Crystals that contain tantalum, formation energies

Calculated values of the formation energies follow for 20 crystals that contain tantalum. The method is PBEsol, and the program is Quantum ESPRESSO 7.5. The mean atomic mass comes from the formula alone, not from the calculations.

```
crystal       structure  mean atomic mass (u)  formation energy (eV/atom)
Ta2WN3            P-62m                 97.96                     -1.0417
Ta3Nb3CN2          P3m1                 95.73                     -0.8638
TaV              P2_1/m                115.95                      0.0718
MgTaNbO6         P4_2nm                 43.79                     -2.8637
ZrTaNb2N4          P3m1                 64.25                     -1.4749
Ti2TaNbSi8           Cm                 49.52                     -0.5536
Ta3Nb2N5             Cm                 79.87                     -1.3698
YTaO4             I-4m2                 55.64                     -3.2698
Ta2Cu            P4/mmm                141.82                      0.6833
TiTaMo             Imma                108.26                     -0.0653
Ta3AlC2        P6_3/mmc                 98.98                     -0.6421
TaWMoP3              R3                 92.28                     -0.7491
TaNO             P2_1/c                 70.32                     -2.0665
TaSn2BiO6           R-3                 72.33                     -1.7603
TaMo           I4_1/amd                138.45                     -0.0927
TaNb7C4N4            C2                 58.46                     -0.8236
Ta2NbC3            Cmcm                 81.81                     -0.6835
TaNbCN             P31m                 74.97                     -0.8324
Ta3VO10              Pm                 53.84                     -2.7543
ZrTa2Nb2MoN6        P-6                 68.24                     -1.3028
```

In most cases, a crystal whose formation energy is higher also has a higher mean atomic mass. Compare Ti2TaNbSi8 with Ta3Nb2N5: the formation energy is -0.5536 eV/atom and -1.3698 eV/atom, so Ti2TaNbSi8 has the higher formation energy. The mean atomic mass of Ti2TaNbSi8 (49.52 u) is nevertheless lower than that of Ta3Nb2N5 (79.87 u). The formation energy ranges from -3.2698 eV/atom for YTaO4 to 0.6833 eV/atom for Ta2Cu.

It should be kept in mind that these calculations do not decide whether all of the crystals can be made, and that some exist only on paper.